**Table of density of states near the Fermi level, mean nearest-neighbour distance and density: crystals of two elements**

The following table holds 11 crystals of two elements together with their density of states near the Fermi level, mean nearest-neighbour distance and density, all calculated by me with PBEsol in GPAW.

| crystal | DOS within 0.2 eV of the Fermi level (states/eV per atom) | mean nearest-neighbour distance (Å) | density (g/cm³) |
|---|---|---|---|
| Ti2W5 (C2/m) | 0.791 | 2.6980 | 15.4 |
| ZrMo2 (cubic Laves) | 0.558 | 2.8147 | 8.8 |
| V2N (P-31m) | 0.547 | 1.9771 | 6.2 |
| Pd2Ge (P6_3/mmc) | 0.513 | 2.5696 | 10.8 |
| Hf2Si (I4/mcm) | 0.418 | 2.7106 | 11.7 |
| AlNi (R-3m) | 0.393 | 2.4867 | 5.8 |
| Ta3Ga2 (P4/mbm) | 0.316 | 2.5596 | 13.9 |
| Zn2Sn (antifluorite) | 0.268 | 2.7324 | 6.6 |
| ZrSi (Pnma) | 0.259 | 2.5882 | 5.7 |
| Na3Sb (Pmm2) | 0.226 | 3.2603 | 2.8 |
| TiC (rock salt) | 0.150 | 2.1490 | 5.0 |

Crystals with a higher density mostly have a higher density of states near the Fermi level as well. One counterexample is Ta3Ga2 compared with V2N. Its density is higher (13.9 g/cm³ versus 6.2 g/cm³), while its density of states near the Fermi level is lower (0.316 states/eV per atom versus 0.547 states/eV per atom).